**Calculated band gaps of crystals of space group P3m1 that contain aluminium**

The table lists band gaps for 15 crystals of space group P3m1 that contain aluminium, calculated with LDA in GPAW 26.7.0. Structures were relaxed beforehand with PBEsol. Mean atomic masses come from the chemical formulas, not from the calculations.

<table>
<tr><th>crystal</th><th>mean atomic mass (u)</th><th>band gap (eV)</th></tr>
<tr><td>Al5GaN6</td><td>24.1</td><td>3.61</td></tr>
<tr><td>Al5GaP6</td><td>32.5</td><td>1.58</td></tr>
<tr><td>YScAlN3</td><td>33.8</td><td>0.23</td></tr>
<tr><td>Al3Ga2InN6</td><td>34.9</td><td>1.24</td></tr>
<tr><td>Al2InN3</td><td>35.1</td><td>1.20</td></tr>
<tr><td>TiCr3Al2C2</td><td>35.2</td><td>0.00</td></tr>
<tr><td>AlGa7N8</td><td>39.2</td><td>2.35</td></tr>
<tr><td>Al5GaAs6</td><td>54.5</td><td>1.08</td></tr>
<tr><td>Al2CuAg</td><td>56.3</td><td>0.00</td></tr>
<tr><td>AlGa2As2P</td><td>57.9</td><td>0.94</td></tr>
<tr><td>AlCuAg</td><td>66.1</td><td>0.00</td></tr>
<tr><td>Ta3NbAl8</td><td>71.0</td><td>0.00</td></tr>
<tr><td>Al2In2Sb2PN</td><td>71.5</td><td>0.00</td></tr>
<tr><td>AlCuTe2</td><td>86.4</td><td>0.00</td></tr>
<tr><td>AlGaIn2Sb4</td><td>101.7</td><td>0.00</td></tr>
</table>

Sorting by mean atomic mass roughly reverses the order by band gap, with smaller band gaps mostly among crystals of higher mean atomic mass. Not every pair fits. Although the mean atomic mass of AlGa7N8 is higher than that of YScAlN3 (39.2 u, 33.8 u), its band gap, 2.35 eV, is larger than the 0.23 eV of YScAlN3.